### Table of minimum direct gaps for crystals of two elements

For 11 crystals of two elements, the minimum direct gaps were calculated with RPBE, using Quantum ESPRESSO 7.5. The results are given in the table below. All calculations use crystal structures that had previously been relaxed with PBE. Unlike the other columns, the mean atomic mass is not calculated but taken from the formula.

| crystal | mean atomic mass (u) | minimum direct gap (eV) |
|---|---|---|
| WSe3 (P-42_1m) | 105 | 0.956 |
| ZrO2 (P4_2/nmc) | 41 | 4.162 |
| Si2Sn (I-4m2) | 58 | 0.381 |
| SiO2 (P3_221) | 20 | 6.242 |
| SnO2 (P6_222) | 50 | 2.056 |
| SiO2 (P4_12_12) | 20 | 5.726 |
| GeO2 (I-4m2) | 35 | 3.535 |
| SiO2 (C2) | 20 | 5.728 |
| HfO2 (fluorite) | 70 | 4.046 |
| SiC (Imm2) | 20 | 1.699 |
| Si3N4 (I-43d) | 20 | 4.311 |

The largest minimum direct gap in the table belongs to SiO2 (P3_221), at 6.242 eV, and the smallest to Si2Sn, at 0.381 eV. In most cases, the crystals with a higher mean atomic mass are those with a smaller minimum direct gap. An exception is found in ZrO2 and SiC: although the mean atomic mass of ZrO2 is higher (41 u against 20 u), its minimum direct gap is larger than that of SiC (4.162 eV against 1.699 eV). Similarly, HfO2 and SnO2 do not conform. The mean atomic mass of HfO2, 70 u, is higher than the 50 u of SnO2. Even so, the minimum direct gap of HfO2 (4.046 eV) is larger than that of SnO2 (2.056 eV).